The table lists change in volume per atom and distance to the site's neighbours for 17 gallium-doped crystals that contain germanium, all calculated with PBEsol in the unnamed code.

| crystal | crystal structure | defect | change in volume (%) | mean distance to neighbours (Å) |
|---|---|---|---|---|
| SiGe3 | P-4m2 | Ga-doped, cell of 64 atoms | 0.24 | 2.43 |
| ZnCu2GeTe4 | I-4 | Ga-doped, cell of 40 atoms | −0.57 | 2.63 |
| Ir4SiGe3 | R3 | Ga-doped, cell of 32 atoms | 0.46 | 2.81 |
| Si2Ge | P-3m1 | Ga-doped, −1.2% biaxial strain in the (0001) plane, cell of 54 atoms | 0.22 | 2.37 |
| Si6Ge3Sn | Imm2 | Ga-doped, cell of 30 atoms | 0.48 | 2.41 |
| Mg2Ge | antifluorite | Ga-doped, cell of 48 atoms | −0.37 | 2.70 |
| MnCo2Ge | Heusler | Ga-doped, cell of 32 atoms | −0.16 | 2.47 |
| Si5Ge6Sn | C2 | Ga-doped, cell of 48 atoms | −0.93 | 2.43 |
| PdPtSiGe | P2_1/m | Ga-doped, cell of 32 atoms | −0.29 | 2.66 |
| Si5Ge7Sn2 | R3m | Ga-doped, cell of 42 atoms | −0.08 | 2.44 |
| CdGeAs2 | I-42d | Ga-doped, cell of 32 atoms | −0.24 | 2.44 |
| TiVSiGe | Pm | Ga-doped, −0.8% biaxial strain in the (010) plane, cell of 24 atoms | 0.23 | 2.74 |
| Ge2SnO6 | C2/c | Ga-doped, cell of 36 atoms | −0.93 | 2.00 |
| CdAg2GeTe4 | I-42m | Ga-doped, cell of 32 atoms | −0.43 | 2.63 |
| Ge3Sn | C2/m | Ga-doped, cell of 32 atoms | −0.21 | 2.51 |
| Si11Ge3 | Cm | Ga-doped, cell of 28 atoms | 0.04 | 2.40 |
| Si4GeC3 | Pm | Ga-doped, cell of 32 atoms | 0.89 | 2.11 |

Mean change in volume per atom: 0.13 % for the 10 crystals that contain silicon, −0.42 % for all others. No clear relation between change in volume per atom and distance to the site's neighbours shows up in this table.